### Crystals of space group P2_1/m that contain nitrogen: lattice parameter c, Poisson's ratio, bulk modulus and transverse speed of sound

Calculations with SevenNet-l3i5 in SevenNet gave the lattice parameter c, Poisson's ratio, bulk modulus and transverse speed of sound listed here. The table holds 7 crystals of space group P2_1/m that contain nitrogen.

| crystal | c (Å) | Poisson's ratio | bulk modulus (GPa) | transverse speed of sound (km/s) |
|---|---|---|---|---|
| GeSn2N4 | 8.68 | 0.3508 | 121.87 | 2.71 |
| BaCNClO | 8.11 | 0.3002 | 29.53 | 1.97 |
| TaNb3N4 | 6.97 | 0.3432 | 279.69 | 3.19 |
| HfTi2N3 | 7.53 | 0.2894 | 267.16 | 3.93 |
| YSc2N3 | 8.06 | 0.2234 | 178.21 | 5.00 |
| SiGeSnN4 | 8.34 | 0.3452 | 160.80 | 3.38 |
| Hf2GeN4 | 8.69 | 0.3538 | 124.82 | 2.29 |

Hf2GeN4 has the largest lattice parameter c, at 8.69 Å. TaNb3N4 has the smallest, at 6.97 Å. Compare bulk modulus and lattice parameter c. In most cases, the crystal with the higher bulk modulus has the smaller lattice parameter c.

Compare Hf2GeN4 with BaCNClO. Hf2GeN4 has the higher bulk modulus: 124.82 GPa against 29.53 GPa. Its lattice parameter c is larger, though: 8.69 Å against 8.11 Å. For the 3 crystals that contain germanium, the mean lattice parameter c comes to 8.57 Å. For all other crystals, it comes to 7.67 Å.